We calculate the band gap and lattice parameter a of 12 crystals of space group P-31m with PBE+D3(BJ), using VASP, and collect the results in the table below.

<table>
<tr><th>crystal</th><th>band gap (eV)</th><th>a (Å)</th></tr>
<tr><td>TiCl3</td><td>0.00</td><td>5.941</td></tr>
<tr><td>HfCl3</td><td>0.00</td><td>5.993</td></tr>
<tr><td>ZrCl3</td><td>0.00</td><td>6.069</td></tr>
<tr><td>TiVCl6</td><td>0.00</td><td>6.138</td></tr>
<tr><td>RhRuBr6</td><td>0.00</td><td>6.390</td></tr>
<tr><td>ZrHf2Se6</td><td>0.17</td><td>6.445</td></tr>
<tr><td>GeSn2Se6</td><td>0.16</td><td>6.520</td></tr>
<tr><td>SnCl3</td><td>0.00</td><td>6.587</td></tr>
<tr><td>BiCl3</td><td>3.05</td><td>6.923</td></tr>
<tr><td>BiBr3</td><td>2.59</td><td>7.132</td></tr>
<tr><td>YI3</td><td>2.58</td><td>7.423</td></tr>
<tr><td>BiI3</td><td>2.18</td><td>7.510</td></tr>
</table>

The table shows a tendency for the band gap to increase with the lattice parameter a. A comparison of BiI3 and BiCl3 runs against this tendency. BiI3 has the larger lattice parameter a of the two (7.510 Å against 6.923 Å), while its band gap (2.18 eV) is smaller than that of BiCl3 (3.05 eV).

For the 3 crystals that contain bismuth, the mean lattice parameter a is 7.188 Å, compared with 6.390 Å for the rest. Going down the group in the series BiCl3 6.923 Å, BiBr3 7.132 Å, BiI3 7.510 Å, we see the lattice parameter a increase step by step.

The method PBE+D3(BJ) tends to yield band gaps smaller than those found in measurements.